### Calculated density, formation energy and Fermi velocity of crystals that contain silicon

Calculations with revPBE, carried out in Quantum ESPRESSO 7.5, yielded the density, formation energy and Fermi velocity of the 7 crystals that contain silicon shown in the table.

| crystal | density (g/cm³) | formation energy (eV/atom) | mean Fermi velocity (×10⁵ m/s) |
|---|---|---|---|
| Zr3Si (Cu3Au type) | 6.17 | −0.3456 | 3.393 |
| CoSi (CsCl type) | 6.61 | −0.3339 | 2.595 |
| NiSi2 (fluorite) | 4.66 | −0.3028 | 6.982 |
| CoSi (P6_3/mmc) | 4.80 | 0.1264 | 3.317 |
| CoSi (rock salt) | 5.64 | 0.1541 | 4.238 |
| Si2GeC (P-4m2) | 3.79 | 0.3188 | 4.718 |
| CoSi (zinc blende) | 4.34 | 0.4055 | 5.498 |

The formation energy ranges from −0.3456 eV/atom for Zr3Si to 0.4055 eV/atom for CoSi (zinc blende). A general tendency is observed for the formation energy to fall as the density rises. One departure is seen for CoSi (rock salt), whose density of 5.64 g/cm³ is higher than the 4.66 g/cm³ of NiSi2, while its formation energy of 0.1541 eV/atom is higher than the −0.3028 eV/atom of NiSi2.